Band gaps for crystals of space group R-3m that contain fluorine

The table lists 12 crystals of space group R-3m that contain fluorine with their band gaps, calculated with G0W0@PBE in VASP. The calculations used structures previously relaxed with PBE. Mean atomic masses are taken from the formulas, not from the calculations.

| crystal | mean atomic mass (u) | band gap (eV) |
|---|---|---|
| NaBiF4 | 51.33 | 7.014 |
| LiHF2 | 11.49 | 12.449 |
| NaAsF4 | 28.98 | 5.996 |
| RbNaF2 | 36.61 | 9.113 |
| CsNaF2 | 48.47 | 8.623 |
| NaYF4 | 31.31 | 10.124 |
| AgHF2 | 36.72 | 4.803 |
| NaHF2 | 15.50 | 11.343 |
| LaOF | 57.97 | 7.037 |
| KYF4 | 34.00 | 10.400 |
| NaScF4 | 23.99 | 10.584 |
| LiScF4 | 21.31 | 10.371 |

The band gap of LiHF2, 12.449 eV, is the largest band gap in the table. At the other end stands AgHF2 with 4.803 eV. As a rule, the band gap falls as the mean atomic mass rises in this table. RbNaF2 and NaAsF4 run against this. RbNaF2 has the higher mean atomic mass (36.61 u against 28.98 u), but its band gap, 9.113 eV, is larger than the 5.996 eV of NaAsF4.